**Results for crystals with the half-Heusler structure: formation energy, density and volume per atom**

The table lists the formation energy, density and volume per atom of 7 crystals with the half-Heusler structure, which we calculate with MS2 in VASP.

| crystal | formation energy (eV/atom) | density (g/cm³) | volume per atom (Å³) |
|---|---|---|---|
| AlCoCu | 0.305 | 6.13 | 13.5 |
| CoNiSi | 0.049 | 6.58 | 12.3 |
| CoSiGe | -0.211 | 6.60 | 13.4 |
| AlCuRu | 0.261 | 7.24 | 14.6 |
| CoMoSi | -0.084 | 7.29 | 13.9 |
| HfCoSi | -0.490 | 9.34 | 15.7 |
| AlCuIr | 0.069 | 10.57 | 14.8 |

HfCoSi gives the largest volume per atom, 15.7 Å³. At the other end, CoNiSi gives 12.3 Å³. The table shows a tendency for the density to increase with the volume per atom. A case that does not fit is the comparison of AlCoCu (volume per atom 13.5 Å³, density 6.13 g/cm³) with CoNiSi (volume per atom 12.3 Å³, density 6.58 g/cm³), where the larger volume per atom is accompanied by a lower density. The density follows from two numbers: the mean atomic mass in u and the volume per atom in Å³. Their quotient, multiplied by 1.6605, is the density in g/cm³.